Elastic constant C12, basal-plane lattice thermal conductivity at 300 K and maximum zone-centre phonon frequency without LO shift across a set of crystals that contain gallium

The table covers 10 crystals that contain gallium. For each one it lists the elastic constant C12, basal-plane lattice thermal conductivity at 300 K and maximum zone-centre phonon frequency without LO shift, as calculated in VASP with PBEsol.

```
crystal      structure  C12 (GPa)  basal-plane lattice thermal conductivity at 300 K (W/(m K))  max. phonon at Γ, no LO shift (cm⁻¹)
MgGa2GeN4          I-4        140                                                         75.4                                   694
Al3Ga3AsP5        P3m1         55                                                         44.4                                   461
GaAlAs2          I-42d         52                                                         33.5                                   358
Al2GaInSb4        P3m1         35                                                         13.2                                   315
Al3GaIn2Sb6       P3m1         35                                                         11.9                                   318
GaSb              R-3m         30                                                         17.2                                   241
AlGa2AsP2        I-4m2         30                                                         31.0                                   430
GaIn2AsP2        I-4m2         29                                                         21.4                                   327
AlGa2InAs4       P-4m2         26                                                         18.8                                   365
Al2GaSb3         I-4m2         22                                                         32.2                                   334
```

In most cases, going to a crystal with a higher maximum zone-centre phonon frequency without LO shift also brings a higher basal-plane lattice thermal conductivity at 300 K. The tendency does not hold everywhere. Take Al3GaIn2Sb6 and GaSb: Al3GaIn2Sb6 has the higher maximum zone-centre phonon frequency without LO shift, 318 cm⁻¹ against 241 cm⁻¹, but its basal-plane lattice thermal conductivity at 300 K of 11.9 W/(m K) is lower than the 17.2 W/(m K) of GaSb. If we sort the table by basal-plane lattice thermal conductivity at 300 K, MgGa2GeN4 comes out on top with 75.4 W/(m K) and Al3GaIn2Sb6 at the bottom with 11.9 W/(m K). Averaged over the 4 crystals that contain indium, the basal-plane lattice thermal conductivity at 300 K is 16.3 W/(m K), compared with 39.0 W/(m K) for the remaining ones.

A word of caution: whether all of these crystals can be made is not something these calculations reveal. Some exist only on paper.